## Computed values of density and volume per atom for crystals of two elements

I used GPAW with LDA to calculate the density and volume per atom for 7 crystals of two elements. The table gives the values I obtained. I did not calculate the mean atomic mass, since it can be worked out from the chemical formula alone.

| crystal | structure | density (g/cm³) | mean atomic mass (u) | volume per atom (Å³) |
|---|---|---|---|---|
| TiO | P-62m | 5.391 | 31.9 | 9.84 |
| MoP | NiAs type | 7.567 | 63.5 | 13.93 |
| Al7Ir | Cmmm | 5.356 | 47.6 | 14.77 |
| PdS | NiAs type | 7.462 | 69.2 | 15.41 |
| CoSn | P6/mmm | 9.281 | 88.8 | 15.89 |
| SiSn | P-3m1 | 4.662 | 73.4 | 26.15 |
| LaSb | rock salt | 6.610 | 130.3 | 32.74 |

In general I found that a larger volume per atom goes together with a higher mean atomic mass, but not in every case. For Al7Ir and MoP, the relation is reversed. The volume per atom of Al7Ir is larger (14.77 Å³ against 13.93 Å³), but its mean atomic mass is lower (47.6 u against 63.5 u). I found the largest volume per atom for LaSb, at 32.74 Å³, while the smallest belongs to TiO, at 9.84 Å³.